Computed density and volume per atom of crystals of four elements

The table below lists the density and volume per atom of 9 crystals of four elements, calculated with PET-MAD-S 1.6 in UPET. Unlike the other columns, the mean atomic mass came directly from the composition.

| crystal | structure | mean atomic mass (u) | density (g/cm³) | volume per atom (Å³) |
|---|---|---|---|---|
| GaInCu2O4 | P-3m1 | 47 | 6.355 | 12.269 |
| CsKCa2P2 | Pmmm | 52 | 2.421 | 35.910 |
| HfTi2CN2 | C2/m | 52 | 8.247 | 10.546 |
| Si6Ge3Pb2C5 | P3m1 | 54 | 5.544 | 16.116 |
| ScAlBiN3 | P3m1 | 54 | 7.472 | 11.961 |
| Al2Ga4Sb3N3 | Pm | 62 | 5.374 | 19.058 |
| Sc2Ge2Te3Se2 | Cm | 86 | 5.267 | 27.179 |
| Hf3TaWC5 | Imm2 | 96 | 13.717 | 11.625 |
| AuHgPbP2 | Cm | 133 | 9.605 | 23.051 |

CsKCa2P2 came out with the largest volume per atom, 35.910 Å³. At the other end, HfTi2CN2 gave 10.546 Å³. In most cases, the crystals with the higher density showed the smaller volume per atom. Against the tendency, AuHgPbP2 shows a higher density than GaInCu2O4 (9.605 g/cm³ vs. 6.355 g/cm³), while its volume per atom is larger (23.051 Å³ vs. 12.269 Å³). Mean atomic masses were 133 u for AuHgPbP2 and 47 u for GaInCu2O4. Because density is mean atomic mass divided by volume per atom, these heavier atoms made AuHgPbP2 the denser crystal despite its larger volume per atom.